Here are Fermi velocity, elastic constant C11 and shear modulus for 10 crystals of the CsCl type. Every value was calculated with AM05, using SIESTA.

| crystal | mean Fermi velocity (×10⁵ m/s) | C11 (GPa) | shear modulus (GPa) |
|---|---|---|---|
| HfCu | 2.65 | 178 | 36 |
| HfAu | 3.98 | 168 | 15 |
| ScAg | 4.47 | 120 | 36 |
| SrMg | 4.96 | 30 | 13 |
| YAu | 6.17 | 151 | 41 |
| SrHg | 6.64 | 63 | 21 |
| LuAu | 7.20 | 163 | 47 |
| SrTl | 7.98 | 43 | 18 |
| NaCd | 10.40 | 23 | 7 |
| MgAg | 13.00 | 92 | 35 |

The highest shear modulus in the table belongs to LuAu at 47 GPa, and the lowest to NaCd at 7 GPa. In general, a higher shear modulus comes with a higher elastic constant C11 in this table. Compare ScAg with HfAu: ScAg has the higher shear modulus, 36 GPa against 15 GPa, while its elastic constant C11 of 120 GPa is lower than the 168 GPa of HfAu. Averaged over the 3 crystals that contain strontium, the shear modulus is 17 GPa, compared with 31 GPa for the rest.